For 8 single layers, the effective electron mass and energy above the bulk were calculated with PBE+D3(BJ), using VASP. The values are collected below.

```
crystal	electron mass (mₑ)	energy above the bulk (J/m²)
CdCl2	0.47	0.180
SiPbCS	0.24	0.227
GaInS2	0.22	0.294
BiTeCl	0.15	0.299
NiO2	1.03	0.316
AuAsP2Se7	0.25	0.338
ZrAsBr	1.74	0.399
BiSb3Te3S3	0.13	0.451
```

Sorted by effective electron mass, the crystals show no clear pattern in their energies above the bulk. The mean effective electron mass is 0.20 mₑ for the 3 crystals that contain sulfur and 0.73 mₑ for those that do not. The effective electron mass is largest for ZrAsBr (1.74 mₑ) and smallest for BiSb3Te3S3 (0.13 mₑ).